## Crystals of space group Imm2: calculated volume per atom, density and formation energy

Using PBE within VASP, we calculated the volume per atom, density and formation energy of 9 crystals of space group Imm2. The results are collected in the table.

| crystal | volume per atom (Å³) | density (g/cm³) | formation energy (eV/atom) |
|---|---|---|---|
| TaNbWC3 | 11.0 | 12.44 | -0.357 |
| Cd4Hg4TeSe4S3 | 29.6 | 6.28 | -0.368 |
| InB2Sb3 | 23.2 | 5.98 | 0.378 |
| Si3Ge3Sn4 | 27.5 | 4.70 | 0.117 |
| SiGe9 | 23.4 | 4.83 | 0.007 |
| La2AlPtGe2 | 23.6 | 7.56 | -0.905 |
| AlWMo2 | 15.6 | 10.69 | -0.062 |
| TaVN2 | 9.9 | 10.91 | -1.137 |
| Ga5Sb2As3 | 26.1 | 5.19 | -0.254 |

The volume per atom ranges from 9.9 Å³ for TaVN2 to 29.6 Å³ for Cd4Hg4TeSe4S3. Crystals with a larger volume per atom tend to have a lower density. One departure from the trend concerns Cd4Hg4TeSe4S3 and SiGe9: the volume per atom of Cd4Hg4TeSe4S3 is larger (29.6 Å³ versus 23.4 Å³), yet its density (6.28 g/cm³) is higher than that of SiGe9 (4.83 g/cm³). Although Cd4Hg4TeSe4S3 has the larger volume per atom, it is the denser of the two because its atoms are heavier on average, with a mean atomic mass of 112 u compared with 68 u for SiGe9.

With PBE, calculated volumes generally exceed measured ones by a small margin, and the densities are accordingly somewhat low.